**Films that contain tin: electron affinity, band gap and ionisation energy**

The table below collects the electron affinity, band gap and ionisation energy of 9 films that contain tin, all of them calculated with RPBE in GPAW 26.7.0. The geometries on which these values rest were obtained earlier by relaxation with PBE.

```
crystal	crystal structure	film	electron affinity (eV)	band gap (eV)	ionisation energy (eV)
SiSn(110)	zinc blende	4.3 Å, H-capped	2.80	2.075	4.876
SnSiO4(010)	Cmmm	6.5 Å	5.74	1.633	7.374
SiGeSn2(11-20)	R3m	8.7 Å, H-capped	3.42	1.002	4.419
Ge2Sn2Te3Se(010)	Cm	6.5 Å	3.81	0.755	4.569
ZnSnO3(100)	C2/m	12.6 Å	5.30	0.698	6.000
SnPbTe2(110)	P4/mmm	19.4 Å	3.49	0.681	4.173
ZrSnSe4(110)	Imma	5.4 Å	4.70	0.678	5.373
GeSnO4(100)	Cmmm	9.8 Å	7.01	0.589	7.600
SiSnC2(11-20)	P6_3mc	6.7 Å	4.17	0.572	4.739
```

Comparing the electron affinity with the ionisation energy, one finds that the two mostly rise together, a larger electron affinity going with a higher ionisation energy in most of the table. Compare Ge2Sn2Te3Se(010) and SiSn(110). Although the electron affinity of Ge2Sn2Te3Se(010) is larger (3.81 eV against 2.80 eV), its ionisation energy (4.569 eV) is lower than the 4.876 eV of SiSn(110).

The ionisation energies range from 4.173 eV for SnPbTe2(110) up to 7.600 eV for GeSnO4(100). Averaged over the 3 crystals that contain oxygen, the ionisation energy comes to 6.991 eV, compared with 4.691 eV for the remainder.